This table gives calculated values of the work function and mean nearest-neighbour distance for 10 films with (111) faces. All values come from PBE calculations run in VASP 6.6.1.

| crystal | crystal structure | film | work function (eV) | mean nearest-neighbour distance (Å) |
|---|---|---|---|---|
| Sn(111) | – | 8 Å, Sn at the surface | 3.903 | 3.291 |
| In3Ag3Au2(111) | – | 10 Å, In at the surface | 3.925 | 2.928 |
| LuGa3(111) | – | 10 Å, Ga at the surface | 4.048 | 2.910 |
| Ag3Pd(111) | Cu3Au type | 4.7 Å | 4.753 | 2.792 |
| Mg2Cd3Pd3(111) | – | 10 Å, Pd at the surface | 4.176 | 2.740 |
| Cs2WCl6(111) | Fm-3m | 18.3 Å | 3.824 | 2.682 |
| Nb2Zn3Cd3(111) | – | 9 Å, Cd at the surface | 4.285 | 2.681 |
| NbRu3(111) | Cu3Au type | 11.2 Å | 4.643 | 2.667 |
| CoNi(111) | – | 8 Å, Ni at the surface | 4.877 | 2.465 |
| TeS3(111) | Im-3m | 6.4 Å | 5.457 | 2.372 |

As a tendency, a crystal with a larger work function has a smaller mean nearest-neighbour distance. Not every pair fits. Take LuGa3(111) (work function 4.048 eV, mean nearest-neighbour distance 2.910 Å) and Cs2WCl6(111) (work function 3.824 eV, mean nearest-neighbour distance 2.682 Å): LuGa3(111) has the larger work function, yet its mean nearest-neighbour distance is larger.